## A table of change in volume per atom, maximum gap near the Fermi level and distance to the site's neighbours for zinc-doped crystals

The table below lists change in volume per atom, maximum gap near the Fermi level and distance to the site's neighbours for 11 zinc-doped crystals. All values were calculated with r2SCAN in VASP.

| crystal | crystal structure | defect | change in volume (%) | max. gap near the Fermi level (eV) | mean distance to neighbours (Å) |
|---|---|---|---|---|---|
| AlGaSbAs | Pmm2 | Zn-doped, cell of 32 atoms | -0.30 | 0.50 | 2.5426 |
| Al5As3P2 | R3m | Zn-doped, cell of 30 atoms | -0.19 | 1.43 | 2.4243 |
| Al4InAs2P3 | Imm2 | Zn-doped, cell of 30 atoms | -0.14 | 1.66 | 2.3969 |
| Cd3HgS4 | P-43m | Zn-doped, cell of 32 atoms | -1.83 | 1.19 | 2.3602 |
| Cs3P2Cl9 | P-3m1 | Zn-doped, cell of 28 atoms | 0.04 | 2.49 | 2.1805 |
| MgSiN2 | R-3m | Zn-doped, cell of 28 atoms | 0.35 | 4.68 | 2.1637 |
| LiInO2 | I4_1/amd | Zn-doped, cell of 32 atoms | 1.63 | 2.14 | 2.1362 |
| MgO | rock salt | Zn-doped, cell of 54 atoms | 0.24 | 5.32 | 2.1271 |
| MgSiO3 | C2/c | Zn-doped, cell of 40 atoms | 0.44 | 5.26 | 2.1144 |
| YGa2N3 | P3m1 | Zn-doped, cell of 24 atoms | 0.51 | 1.40 | 2.0764 |
| AlCuO2 | R-3m | Zn-doped, cell of 28 atoms | 1.01 | 1.21 | 1.9935 |

At the two ends of the distance to the site's neighbours range sit Zn-doped AlGaSbAs, with 2.5426 Å, and Zn-doped AlCuO2, with 1.9935 Å. As a general tendency, the change in volume per atom is smaller in crystals whose distance to the site's neighbours is larger.

The trend does not hold for Zn-doped Al5As3P2 and Zn-doped Cd3HgS4. Although Zn-doped Al5As3P2 has the larger distance to the site's neighbours (2.4243 Å versus 2.3602 Å), its change in volume per atom of -0.19 % is larger than the -1.83 % of Zn-doped Cd3HgS4. Another counterexample comes from Zn-doped LiInO2 and Zn-doped MgSiO3. Although Zn-doped LiInO2 shows the larger distance to the site's neighbours of the two, at 2.1362 Å against 2.1144 Å, its change in volume per atom is larger, with 1.63 % for Zn-doped LiInO2 and 0.44 % for Zn-doped MgSiO3. Zn-doped LiInO2 and Zn-doped MgO have nearly the same distance to the site's neighbours (2.1362 Å and 2.1271 Å) but clearly different changes in volume per atom (1.63 % and 0.24 %).